The table lists the Poisson's ratio, Young's modulus and formation energy of 9 crystals that contain tantalum. All values were calculated with SevenNet-l3i5+D3(BJ) in SevenNet.

| crystal | Poisson's ratio | Young's modulus (GPa) | formation energy (eV/atom) |
|---|---|---|---|
| Y6TaNbO14 (C2/m) | 0.283 | 216.23 | -3.4038 |
| Sc2TaNbO8 (Cm) | 0.364 | 131.19 | -3.1050 |
| Na2TaNbO6 (R3) | 0.304 | 141.55 | -2.5759 |
| KLiTaNbO6 (R3) | 0.301 | 86.99 | -2.5675 |
| Ta6NbSbN8O8 (P1) | 0.362 | 169.04 | -1.6774 |
| YTaBr3Cl5 (P1) | 0.315 | 12.60 | -1.6695 |
| YTaBr7Cl (P1) | 0.308 | 14.03 | -1.5172 |
| YTaBr8 (P2) | 0.307 | 14.17 | -1.4786 |
| ScTaS6 (Pm) | 0.277 | 60.91 | -1.1338 |

No crystal in the table exceeds the Young's modulus of Y6TaNbO14, which is 216.23 GPa. None falls below that of YTaBr3Cl5, which is 12.60 GPa. The table shows a tendency. A higher formation energy usually comes with a lower Young's modulus. ScTaS6 does not fit this pattern when set beside YTaBr3Cl5. Its formation energy is higher, -1.1338 eV/atom against -1.6695 eV/atom. Its Young's modulus is higher, 60.91 GPa against 12.60 GPa.

Whether all of these crystals can be made is not settled by calculations of this kind. Some are known only on paper.